The 12 films that contain silicon in this table are compared by minimum direct gap and ionisation energy. The calculations used r2SCAN and were run in VASP.

```
crystal        crystal structure              film  minimum direct gap (eV)  ionisation energy (eV)
SiC(110)             zinc blende   4.6 Å, H-capped                      3.3                    5.43
SiGe(110)            zinc blende  15.9 Å, H-capped                      1.1                    4.55
Si3Ge(11-20)                 R3m  11.6 Å, H-capped                      1.2                    4.70
SiGe2(101)              I4_1/amd   3.9 Å, H-capped                      2.4                    5.08
HfSiC2(11-20)                R3m             5.0 Å                      0.2                    3.77
Rb2SiF6(110)               Fm-3m             8.9 Å                      7.6                    8.52
SiGe3(11-20)                 R3m   7.9 Å, H-capped                      1.4                    4.62
Si3Sn(11-20)                P3m1   6.0 Å, H-capped                      2.6                    5.27
TaSiC2(11-20)                R3m             6.4 Å                      0.5                    4.34
Si2SnN4(010)              P2_1/m             6.1 Å                      1.0                    6.06
Si2Ge(010)                  Imm2  11.7 Å, H-capped                      1.2                    4.68
Mg2Si(311)          antifluorite            11.4 Å                      0.2                    3.71
```

With some exceptions, the crystals with larger minimum direct gaps are also those with higher ionisation energies. Compare SiGe3(11-20) (minimum direct gap 1.4 eV, ionisation energy 4.62 eV) with Si2SnN4(010) (minimum direct gap 1.0 eV, ionisation energy 6.06 eV). The minimum direct gap is larger for SiGe3(11-20), but the ionisation energy is lower, contrary to the tendency. The ionisation energy is highest for Rb2SiF6(110) (8.52 eV) and lowest for Mg2Si(311) (3.71 eV).